Maximum shift of a host atom, density of states near the Fermi level and defect formation energy across a set of point defects in crystals that contain sulfur

In the following table, 6 point defects in crystals that contain sulfur are compared by their maximum shift of a host atom, density of states near the Fermi level and defect formation energy. These values come from calculations with LDA in CP2K.

| crystal | crystal structure | defect | max. shift of a host atom (Å) | DOS within 0.4 eV of the Fermi level (states/eV per atom) | defect formation energy (eV) |
|---|---|---|---|---|---|
| Sn2Te2SeS | P3m1 | Te vacancy (site 2 of 2), cell of 23 atoms | 0.1 | 0.354 | 0.495 |
| SnTeS | P3m1 | Te-on-S antisite (site 1 of 2), cell of 24 atoms | 0.1 | 0.362 | 0.578 |
| ZrSnSe2S2 | Pm | Se vacancy (next to 2 Sn and 1 Zr), cell of 23 atoms | 0.3 | 0.182 | 0.894 |
| NiS2 | Pa-3 | Ni vacancy, cell of 23 atoms | 0.1 | 0.661 | 1.176 |
| CdCu3S4 | P3m1 | Cu vacancy (site 2 of 3), cell of 31 atoms | 0.2 | 0.667 | 2.096 |
| ZrMoS4 | Pmma | S vacancy (next to 1 Mo and 2 Zr), cell of 23 atoms | 0.3 | 0.503 | 2.531 |

Of the crystals in the table, the S vacancy in ZrMoS4 has the highest defect formation energy, at 2.531 eV, and the Te vacancy in Sn2Te2SeS has the lowest defect formation energy, at 0.495 eV. Crystals with a higher density of states near the Fermi level mostly have a higher defect formation energy as well, although this is a tendency and not a strict rule. The Te vacancy in Sn2Te2SeS departs from this tendency: its density of states near the Fermi level is higher than that of the Se vacancy in ZrSnSe2S2 (0.354 states/eV per atom against 0.182 states/eV per atom), yet its defect formation energy is lower (0.495 eV against 0.894 eV).